### Change in volume per atom, distance to the site's neighbours and substitution energy of point defects in crystals that contain tin

The table lists the change in volume per atom, distance to the site's neighbours and substitution energy of 10 point defects in crystals that contain tin, calculated with PBE in VASP 6.6.1.

```
crystal    crystal structure                      defect  change in volume (%)  mean distance to neighbours (Å)  substitution energy (eV)
SnO2                P4_2/mnm  Bi-doped, cell of 24 atoms                 3.243                            2.207                     2.407
Mg2SiSnN4                 C2  Bi-doped, cell of 32 atoms                 1.801                            2.244                     2.559
SiGeSn                  P3m1  In-doped, cell of 24 atoms                 1.605                            2.726                     0.605
BaSnO3      cubic perovskite  In-doped, cell of 40 atoms                 1.259                            2.161                     1.834
LiSnCl3                  R3c  Mg-doped, cell of 30 atoms                 0.874                            2.544                     1.275
Si7Sn                  P-4m2  Al-doped, cell of 32 atoms                 0.801                            2.450                     0.617
Si3Sn2C5                P3m1   N-doped, cell of 30 atoms                -0.192                            2.001                     0.272
LiAg2Sn              Heusler  Pt-doped, cell of 32 atoms                -0.980                            2.802                    -0.735
Au4SnBi                   R3  In-doped, cell of 24 atoms                -1.122                            3.338                    -0.190
SiGe3Sn2                P3m1  Al-doped, cell of 24 atoms                -2.017                            2.541                    -0.006
```

Crystals with a larger change in volume per atom mostly have a higher substitution energy as well. In-doped SiGeSn and Mg-doped LiSnCl3 go against this tendency: In-doped SiGeSn has the larger change in volume per atom (1.605 % against 0.874 %), yet its substitution energy is lower (0.605 eV against 1.275 eV).

Likewise, Pt-doped LiAg2Sn shows a larger change in volume per atom than Al-doped SiGe3Sn2 (-0.980 % versus -2.017 %) and still has a substitution energy (-0.735 eV) that is lower than that of Al-doped SiGe3Sn2 (-0.006 eV). Of all entries, Bi-doped Mg2SiSnN4 reaches the highest substitution energy (2.559 eV), while Pt-doped LiAg2Sn stays at the lowest (-0.735 eV). Each defect is neutral, and its energy counts the exchanged atoms against the pure elements.